## Computed maximum zone-centre phonon frequency without LO shift and band gap for crystals that contain iodine

This table covers 7 crystals that contain iodine. For each crystal it gives the maximum zone-centre phonon frequency without LO shift and band gap. The values come from calculations with PBE+D3(BJ) in GPAW 26.7.0.

```
crystal   structure  max. phonon at Γ, no LO shift (cm⁻¹)  band gap (eV)
Hg2AsI          R3m                                188.70          0.000
Cd2AsI         P3m1                                208.29          0.000
Ti2IBrN2       Pmm2                                631.25          0.000
AgI          P4/nmm                                123.77          1.224
Li3SI            R3                                530.42          3.501
ZnHgPI         P3m1                                318.29          0.146
MgI2      CdI2 type                                266.45          3.508
```

Sort the crystals by band gap. The maximum zone-centre phonon frequency without LO shift then follows no clear trend.